### Table of static permittivity, electronic permittivity and minimum optical phonon frequency for crystals that contain magnesium

Listed below are 12 crystals that contain magnesium with their static permittivity, electronic permittivity and minimum optical phonon frequency, all calculated in the unnamed code with PBE.

| crystal | static relative permittivity | electronic relative permittivity | min. optical phonon at Γ (cm⁻¹) |
|---|---|---|---|
| Mg3ZnO4 (Cmmm) | 14.58 | 3.7 | 142.82 |
| SrMgF4 (Cmc2_1) | 11.76 | 2.1 | 56.50 |
| MgCdTe2 (Cm) | 9.71 | 6.8 | 29.29 |
| Mg2Zn4Se5S (P3m1) | 9.40 | 6.1 | 29.75 |
| MgZnSe2 (P3m1) | 9.11 | 5.9 | 53.65 |
| MgCdSeS (P3m1) | 8.72 | 5.5 | 58.19 |
| Mg4Te3Se (P3m1) | 8.07 | 5.4 | 31.43 |
| MgZnO2 (P3m1) | 8.06 | 3.8 | 129.22 |
| MgTe (wurtzite) | 8.04 | 5.5 | 39.68 |
| MgSe (R3m) | 7.31 | 4.7 | 36.08 |
| MgS (wurtzite) | 6.80 | 4.0 | 89.48 |
| MgS (P3m1) | 6.74 | 4.0 | 35.59 |

In most cases, a crystal with a higher electronic permittivity has a lower minimum optical phonon frequency. One exception is MgCdSeS. It has a higher electronic permittivity than MgS (P3m1), 5.5 against 4.0, but a higher minimum optical phonon frequency, 58.19 cm⁻¹ against 35.59 cm⁻¹.